Here we compare work function and density of states near the Fermi level for 6 films that contain antimony. The values come from calculations with rev-vdW-DF2, run in VASP 6.6.1. The geometry was not relaxed here. That step used PBEsol beforehand.

```
crystal       crystal structure                     film  work function (eV)  DOS within 0.2 eV of the Fermi level (states/eV per atom)
Th2BiSb(001)                  –  13 Å, Bi at the surface                 3.9                                                        0.8
Th2SbAs(001)                  –  13 Å, As at the surface                 3.4                                                        0.8
Th2SnSb(001)                  –  13 Å, Sn at the surface                 4.1                                                        0.7
ThSb(001)                     –  13 Å, Sb at the surface                 3.8                                                        0.8
TiGaSb(100)                Fdd2                    3.9 Å                 4.6                                                        0.7
YSb(110)              rock salt                    8.7 Å                 4.1                                                        0.2
```

In most cases, the density of states near the Fermi level is lower when the work function is larger. This is a tendency, not a law. Not every crystal fits. TiGaSb(100) has a larger work function than YSb(110) (4.6 eV against 4.1 eV), but a higher density of states near the Fermi level (0.7 states/eV per atom against 0.2 states/eV per atom). Work function spans from 3.4 eV for Th2SbAs(001) to 4.6 eV for TiGaSb(100). So TiGaSb(100) has the largest work function and Th2SbAs(001) the smallest work function.